**Calculated volume per atom, lattice parameter c and density of states near the Fermi level of crystals of space group P-62m that contain tin**

Calculated values (PBEsol, the unnamed code) of the volume per atom, lattice parameter c and density of states near the Fermi level are tabulated for 6 crystals of space group P-62m that contain tin.

```
crystal  volume per atom (Å³)   c (Å)  DOS within 0.2 eV of the Fermi level (states/eV per atom)
Sn                       26.3  3.2426                                                       0.57
ZrHfSn                   22.0  3.8625                                                       0.50
HfAgSn                   20.1  4.2795                                                       0.76
ScAgSn                   20.7  4.2969                                                       0.22
LuAgSn                   21.8  4.4036                                                       0.14
YAgSn                    22.7  4.4469                                                       0.16
```

HfAgSn has the highest density of states near the Fermi level (0.76 states/eV per atom) and LuAgSn the lowest density of states near the Fermi level (0.14 states/eV per atom). As a rule, the lattice parameter c falls as the density of states near the Fermi level rises in this table. HfAgSn and Sn run against this. HfAgSn has the higher density of states near the Fermi level (0.76 states/eV per atom against 0.57 states/eV per atom), but its lattice parameter c, 4.2795 Å, is larger than the 3.2426 Å of Sn.